Crystals with the rock-salt structure: Fermi velocity and lattice parameter a

This log entry collects the Fermi velocity and lattice parameter a of 8 crystals with the rock-salt structure, calculated at the PBE level in VASP.

| crystal | mean Fermi velocity (×10⁵ m/s) | a (Å) |
|---|---|---|
| GaBi | 12.389 | 6.00 |
| SbSe | 10.905 | 5.99 |
| GeSb | 14.000 | 5.82 |
| LuSe | 8.402 | 5.63 |
| SnP | 13.684 | 5.59 |
| ZnSe | 4.743 | 5.37 |
| CeN | 2.017 | 5.05 |
| CoSi | 4.268 | 4.66 |

On the whole, lattice parameter a and Fermi velocity rise together. Where the lattice parameter a is larger, the Fermi velocity is mostly higher too. An exception is GaBi against GeSb. Its lattice parameter a is larger (6.00 Å against 5.82 Å), yet its Fermi velocity is lower (12.389 ×10⁵ m/s against 14.000 ×10⁵ m/s). Also off the trend are SbSe and SnP. The lattice parameter a of SbSe is larger (5.99 Å against 5.59 Å), while its Fermi velocity is lower than that of SnP (10.905 ×10⁵ m/s against 13.684 ×10⁵ m/s). Similar lattice parameter a does not mean similar Fermi velocity here. LuSe (5.63 Å) and SnP (5.59 Å) reach 8.402 ×10⁵ m/s and 13.684 ×10⁵ m/s respectively.